**Notes on surface energy and maximum atomic spin moment in films with (110) faces**

Below are 17 films with (110) faces with their surface energy and maximum atomic spin moment. All values were calculated in GPAW 26.7.0 at the PBE level.

```
crystal	crystal structure	film	surface energy (J/m²)	max. spin moment of an atom (μB)
Co(110)	fcc	3.7 Å	3.371	1.89
BeCo(110)	CsCl type	11.0 Å	2.714	0.99
Fe(110)	bcc	10.0 Å	2.501	2.55
FeNi(110)	P4/mmm	5.3 Å	2.356	2.91
Ni(110)	fcc	8.7 Å	2.322	0.80
FeCoNi2(110)	Pmm2	4.1 Å	1.958	2.87
FeRh(110)	CsCl type	6.4 Å	1.875	3.19
MnNi(110)	P4/mmm	6.1 Å	1.800	3.65
CoAu(110)	P4/mmm	9.8 Å	1.676	1.86
ZrTiCu2(110)	P4/mmm	4.4 Å	1.671	0.46
MnZn(110)	CsCl type	8.5 Å	1.544	3.31
CoCuAuPt(110)	Pmm2	8.9 Å	1.238	1.97
NiAu2Pd(110)	P4/mmm	8.3 Å	1.227	0.68
MnO(110)	rock salt	4.7 Å	1.051	4.20
CrAu4(110)	I4/m	9.3 Å	0.991	3.39
Rb2KCrF6(110)	Fm-3m	6.3 Å	0.306	2.70
CrS2(110)	I-42d	7.2 Å	0.007	2.27
```

Plotted against the maximum atomic spin moment, the surface energy would show no clear pattern for these entries. Of all entries, MnO(110) shows the largest maximum atomic spin moment (4.20 μB) and ZrTiCu2(110) the smallest (0.46 μB). Co(110) and CoAu(110) have nearly the same maximum atomic spin moment (1.89 μB and 1.86 μB) but clearly different surface energies (3.371 J/m² and 1.676 J/m²).